The data set covers 9 crystals that contain magnesium. Their volume per atom, transverse speed of sound and phonon-limited electron mobility at 300 K are computed values, from PBEsol calculations run in Quantum ESPRESSO. For the mobility, the bands were fitted to HSE06 in VASP, and the electron–phonon couplings come from a GGA in Quantum ESPRESSO.

| crystal | volume per atom (Å³) | transverse speed of sound (km/s) | electron mobility at 300 K (cm²/(V s)) |
|---|---|---|---|
| Mg3ZnO4 (I4/mmm) | 9.4 | 4.960 | 248 |
| Mg2ZnO3 (I4/mmm) | 9.5 | 4.704 | 266 |
| MgZnSe2 (P3m1) | 24.2 | 2.114 | 458 |
| MgB2C2 (P-3m1) | 7.3 | 7.602 | 173 |
| MgO (wurtzite) | 11.9 | 3.808 | 105 |
| MgS (zinc blende) | 22.5 | 2.955 | 212 |
| MgSe (zinc blende) | 26.2 | 2.137 | 301 |
| Mg3ZnO4 (P4/mmm) | 9.5 | 4.961 | 244 |
| MgCdSeS (P3m1) | 25.3 | 1.969 | 271 |

Sorting the table by volume per atom shows that the transverse speed of sound is mostly lower where the volume per atom is larger, though not in every case. One counter-example is MgSe, whose volume per atom of 26.2 Å³ is larger than the 24.2 Å³ of MgZnSe2. Even so, its transverse speed of sound is higher, at 2.137 km/s compared with 2.114 km/s. At 7.602 km/s, the transverse speed of sound of MgB2C2 is the highest in the table, whereas that of MgCdSeS, at 1.969 km/s, is the lowest.